Table of density and volume per atom for crystals that contain sulfur

Here we list density and volume per atom for 11 crystals that contain sulfur. The calculations used PET-OMAD-S and were run in UPET 0.3.1. The column for mean atomic mass is taken from the formula. No calculation was needed for it.

```
crystal,structure,density (g/cm³),mean atomic mass (u),volume per atom (Å³)
Mg5SeS4,I-4m2,2.35,33,23.226
K2S3,Cmc2_1,2.22,35,26.116
Mg2ZnGe3S6,P2/m,4.04,44,17.957
Na2Cd3Se2S2,Cmm2,4.29,67,26.034
CdS,P3_121,5.48,72,21.887
SnS,P4_2/mmc,5.01,75,24.961
Tl2Ni3S2,R-3m,9.28,93,16.582
ZnCd2Te2S,Cm,5.58,96,28.649
Mg2Hg2Te2SeS,Pmm2,5.74,102,29.517
BaPbS2,R-3m,5.88,102,28.864
Pb4TeSeS2,Cmmm,8.02,137,28.458
```

Tl2Ni3S2 has the highest density in the table, 9.28 g/cm³. K2S3 has the lowest density, 2.22 g/cm³. The table shows a trend. Where the density is higher, the mean atomic mass is mostly higher. Compare Tl2Ni3S2 and Mg2Hg2Te2SeS. Tl2Ni3S2 has the higher density, 9.28 g/cm³ against 5.74 g/cm³. But its mean atomic mass is lower, 93 u against 102 u. The density of Mg2Hg2Te2SeS is lower than that of Tl2Ni3S2, even with heavier atoms. This comes from the space they take up. The volume per atom is 29.517 Å³ for Mg2Hg2Te2SeS and 16.582 Å³ for Tl2Ni3S2.